## Calculated outward shift of the neighbours and defect formation energy for point defects in crystals that contain cobalt

Below are outward shift of the neighbours and defect formation energy for 19 point defects in crystals that contain cobalt. The values come from PBE calculations run in the unnamed code.

```
crystal      crystal structure                                                      defect  mean outward shift of neighbours (Å)  defect formation energy (eV)
Y2Ga8Co                 P4/mmm                  Ga vacancy (site 2 of 3), cell of 32 atoms                                   0.0                          0.86
YGa5Co                  P4/mmm                                Co vacancy, cell of 27 atoms                                   0.0                          1.66
VCoSi             half-Heusler                                Co vacancy, cell of 23 atoms                                  -0.1                          3.07
CoSi2                 fluorite                                Si vacancy, cell of 23 atoms                                   0.0                          1.72
CoCuSi4                   R-3m          Cu-on-Si antisite (10-fold site), cell of 24 atoms                                   0.0                          0.44
Al6CoIr5                  Cmmm  Al vacancy (next to 6 Al, 1 Co and 7 Ir), cell of 35 atoms                                   0.0                          2.19
Co2Si                     Pnma                  Co vacancy (site 1 of 2), cell of 23 atoms                                   0.0                          0.45
CoCl2                        –                         Co vacancy, sheet, cell of 35 atoms                                   0.1                         -0.57
TiAl2Co3                  Pmma           Co-on-Al antisite (site 2 of 2), cell of 24 atoms                                   0.0                          1.70
MnFe2Co6Si3             I4/mmm           Fe-on-Si antisite (site 1 of 2), cell of 24 atoms                                   0.0                          1.44
Co9S8                    Fm-3m            Co-on-S antisite (4-fold site), cell of 34 atoms                                   0.1                          3.32
TiNbCo4                  F-43m                                Nb vacancy, cell of 23 atoms                                   0.0                          2.57
Ba2CoH6O6               P2_1/c                   H vacancy (site 1 of 3), cell of 29 atoms                                   0.3                          0.89
ZrCoBi            half-Heusler                                Co vacancy, cell of 47 atoms                                   0.0                          1.56
Co2NiSi6                I4/mmm                         Si-on-Co antisite, cell of 45 atoms                                   0.1                          2.91
LiCo2O4                   P2/m                   O vacancy (5-fold site), cell of 27 atoms                                   0.1                          2.62
Al8CoCuRu2              P4/mmm        Ru vacancy (next to 8 Al and 2 Co), cell of 23 atoms                                  -0.1                          2.47
KIn9Co2                 P6/mmm                  In vacancy (2-fold site), cell of 23 atoms                                   0.1                          1.55
TiCoNiSi6                 P3m1  Si vacancy (next to 3 Co, 1 Ni and 6 Si), cell of 35 atoms                                   0.0                          1.90
```

Here the defect formation energy varies without a clear connection to the outward shift of the neighbours. Of all entries, the Co-on-S antisite in Co9S8 shows the highest defect formation energy (3.32 eV) and the Co vacancy in CoCl2 the lowest (-0.57 eV). All defects here are neutral, and atoms are exchanged with the pure elements.